I ran PBE+D3(BJ) calculations in CP2K 2026.2 for 11 crystals with the antifluorite structure. The table gives their lattice parameter a and density. The mean atomic mass is not a result of the calculations. It follows from the formula.

| crystal | mean atomic mass (u) | a (Å) | density (g/cm³) |
|---|---|---|---|
| Mg2Sn | 55.8 | 6.73 | 3.6 |
| Rb2Se | 83.3 | 8.01 | 3.2 |
| Na2Te | 57.9 | 7.19 | 3.1 |
| Li2Se | 31.0 | 5.88 | 3.0 |
| Rb2S | 67.7 | 7.73 | 2.9 |
| Na2Se | 41.7 | 6.71 | 2.7 |
| K2Se | 52.4 | 7.65 | 2.3 |
| Li2O | 10.0 | 4.55 | 2.1 |
| Na2S | 26.0 | 6.48 | 1.9 |
| K2S | 36.8 | 7.37 | 1.8 |
| Li2S | 15.3 | 5.61 | 1.7 |

The density ranges from 1.7 g/cm³ for Li2S to 3.6 g/cm³ for Mg2Sn. Crystals with a higher density mostly have a higher mean atomic mass as well. It is a tendency, not a strict rule. Li2Se and K2Se go against this. Li2Se has the higher density, 3.0 g/cm³ against 2.3 g/cm³. Yet its mean atomic mass is lower, 31.0 u against 52.4 u. The atoms of K2Se are heavier than those of Li2Se. Even so, K2Se is less dense. Each atom in K2Se has 37.244 Å³ of space, against 16.950 Å³ in Li2Se. Since density is mean atomic mass divided by volume per atom, the extra room outweighs the extra mass. The mean density is 2.1 g/cm³ for the 4 crystals that contain sulfur. It is 2.9 g/cm³ for all others.